**Films with (100) faces: work function, density of states near the Fermi level and mean nearest-neighbour distance**

I ran PBEsol calculations in GPAW for 10 films with (100) faces, and the table gives the resulting work function, density of states near the Fermi level and mean nearest-neighbour distance.

```
crystal	crystal structure	film	work function (eV)	DOS within 0.2 eV of the Fermi level (states/eV per atom)	mean nearest-neighbour distance (Å)
Si4GeC(100)	Imm2	7.2 Å	4.8	0.3	2.1383
Ta2NbC3(100)	C2/m	13.3 Å	3.7	0.3	2.1614
CoGe(100)	C2/m	17.0 Å	4.6	0.7	2.3547
PtSi(100)	–	11 Å, Si at the surface	5.0	0.3	2.3963
Al2Cu(100)	C2/m	4.0 Å	4.4	0.4	2.5188
TiGe2(100)	Fddd	3.8 Å	4.1	0.7	2.5216
NbWSi4(100)	Cmmm	6.9 Å	4.3	0.8	2.5683
Hf3Ge2(100)	P4/mbm	10.6 Å	3.9	0.9	2.6878
TiAl3(100)	I4/mmm	3.8 Å	4.3	1.1	2.6906
GaSn2Pb2(100)	P2/c	12.2 Å	3.8	0.4	2.8617
```

As a rule, though not without exceptions, a higher density of states near the Fermi level goes together with a larger mean nearest-neighbour distance in this table. This does not hold for NbWSi4(100) and GaSn2Pb2(100). Although the density of states near the Fermi level of NbWSi4(100) is higher (0.8 states/eV per atom compared with 0.4 states/eV per atom), its mean nearest-neighbour distance is smaller (2.5683 Å compared with 2.8617 Å).